For 7 crystals of three elements, the formation energies were calculated with PBE using the unnamed plane-wave code. The results are collected in the following table. The mean atomic mass is obtained from the composition and does not depend on the calculations.

| crystal | structure | formation energy (eV/atom) | mean atomic mass (u) |
|---|---|---|---|
| HfW3O8 | P1 | −1.985 | 71.50 |
| Hf3TiN2 | Cc | −1.193 | 101.89 |
| CoNi3Si4 | Pm | −0.523 | 43.42 |
| Li4MgBi3 | I4/mmm | −0.334 | 84.88 |
| BaMg4Si3 | P4/mmm | −0.291 | 39.85 |
| TiAlAg | P3m1 | −0.058 | 60.91 |
| Ge2PbC | P-6m2 | 0.655 | 91.12 |

Of the crystals in the table, Ge2PbC has the highest formation energy at 0.655 eV/atom, and HfW3O8 the lowest at −1.985 eV/atom. For the crystals listed, the formation energy gives no reliable indication of the mean atomic mass.